# Change in volume per atom and maximum gap near the Fermi level in a set of point defects in crystals that contain carbon

The table lists the change in volume per atom and maximum gap near the Fermi level of 6 point defects in crystals that contain carbon. All values were calculated with rev-vdW-DF2 in VASP 6.6.1.

| crystal | crystal structure | defect | change in volume (%) | max. gap near the Fermi level (eV) |
|---|---|---|---|---|
| C | R-3m | O-doped, cell of 32 atoms | -0.9 | 0.53 |
| SiC | P6_3mc | 25% B | -5.2 | 0.55 |
| CdCN2 | R-3m | 25% Ga | -3.7 | 0.65 |
| PbC2O4 | P-1 | N-doped, cell of 28 atoms | 0.0 | 1.12 |
| GeSiC2 | P-6m2 | Ga-doped, cell of 36 atoms | 0.4 | 1.29 |
| H6C6Br3N | P2_1/m | I-doped, cell of 32 atoms | 2.1 | 3.35 |

The table shows a tendency. The maximum gap near the Fermi level mostly grows with the change in volume per atom. Compare O-doped C with SiC with 25% B. The change in volume per atom is larger for O-doped C (-0.9 % against -5.2 %). The maximum gap near the Fermi level is smaller for O-doped C (0.53 eV against 0.55 eV). This runs against the tendency. I-doped H6C6Br3N has the largest change in volume per atom in the table, at 2.1 %. SiC with 25% B has the smallest, at -5.2 %.